**Calculated ionisation energy, minimum direct gap and electron affinity of films that contain tin**

For 9 films that contain tin, the ionisation energy, minimum direct gap and electron affinity were calculated with HSE06, using the unnamed plane-wave code, and are collected in the table. The calculations were performed on structures relaxed in advance with PBE.

| crystal | crystal structure | film | ionisation energy (eV) | minimum direct gap (eV) | electron affinity (eV) |
|---|---|---|---|---|---|
| SnO2(100) | P4_2/nmc | 7.2 Å | 7.730 | 1.767 | 6.10 |
| MgSnO3(11-20) | R-3 | 10.7 Å | 7.830 | 2.779 | 5.05 |
| ZnSnN2(100) | Pca2_1 | 14.8 Å | 5.486 | 0.744 | 4.83 |
| HfSnO4(010) | Cmmm | 6.9 Å | 8.766 | 4.226 | 4.54 |
| Mg2SnO4(100) | Pbam | 13.0 Å | 7.610 | 3.310 | 4.41 |
| Sn4PbTe2S3(11-20) | R3m | 8.6 Å | 4.817 | 1.463 | 3.40 |
| Mg2TiSnO6(0001) | – | 9 Å, Sn at the surface | 6.628 | 3.591 | 3.04 |
| Sr2HfSnO6(100) | I4/m | 11.5 Å | 7.034 | 4.184 | 2.86 |
| RbTlSnF6(11-20) | P3m1 | 12.4 Å | 8.620 | 6.249 | 2.42 |

Where the ionisation energy is higher, the minimum direct gap is usually larger too. Not all crystals follow this pattern. For SnO2(100), the ionisation energy is 7.730 eV and thus higher than the 6.628 eV of Mg2TiSnO6(0001), while the minimum direct gap of SnO2(100) (1.767 eV) is smaller than that of Mg2TiSnO6(0001) (3.591 eV). Averaged over the 6 crystals that contain oxygen, the ionisation energy is 7.600 eV. The remaining crystals average 6.308 eV.